This table contains the electron affinity and minimum direct gap of 8 single layers that contain nitrogen. All values were obtained from calculations with HSE06@PBE in GPAW. The crystal structures used in these calculations had previously been relaxed with rev-vdW-DF2.

| crystal | electron affinity (eV) | minimum direct gap (eV) |
|---|---|---|
| BN | 1.0 | 6.14 |
| InB2N3 | 1.7 | 4.33 |
| AsN | 2.9 | 2.79 |
| LiH2NO3 | 3.0 | 4.52 |
| MoSiH4N2 | 3.9 | 3.24 |
| Ge2BrN | 4.1 | 1.70 |
| Ge2IN | 4.1 | 1.48 |
| Ge2NCl | 4.3 | 1.71 |

The minimum direct gap ranges from 1.48 eV for Ge2IN to 6.14 eV for BN. Crystals with a larger minimum direct gap tend to have a smaller electron affinity, although the relation is not strict.

Ge2NCl departs from this tendency: its minimum direct gap is larger than that of Ge2IN (1.71 eV against 1.48 eV), yet its electron affinity is larger (4.3 eV against 4.1 eV). The 3 crystals that contain germanium have a mean minimum direct gap of 1.63 eV, against 4.20 eV for the remaining crystals.